Listed below are 14 crystals of space group Cc that contain nitrogen, each with its lattice parameter c and shear modulus as calculated with PET-OMat-S in UPET.

```
crystal    c (Å)  shear modulus (GPa)
YAlGaN3   5.2310                 69.2
TiMoN2    5.5214                156.9
Ge2SnN4   6.1356                 72.8
Hf3RuN2   5.8613                 97.2
RuWN2     5.6903                 82.3
Hf3TiN2   6.1179                110.4
Hf2SiN4   5.7534                 77.0
Ge2SiN4   5.8379                116.1
YZnSiN3   5.1327                 68.8
ZnInSiN3  5.2251                 84.9
In5AsP3N  7.0861                 31.1
HfGe2N4   5.9039                 89.9
MgMnZnN3  5.1495                 53.4
Hf3MoN2   5.9103                103.9
```

The lattice parameter c ranges from 5.1327 Å for YZnSiN3 to 7.0861 Å for In5AsP3N. Within this set, knowing the shear modulus gives no clear indication of the lattice parameter c. Splitting the table, the 3 crystals that contain zinc average 5.1691 Å in lattice parameter c, and the rest 5.9136 Å.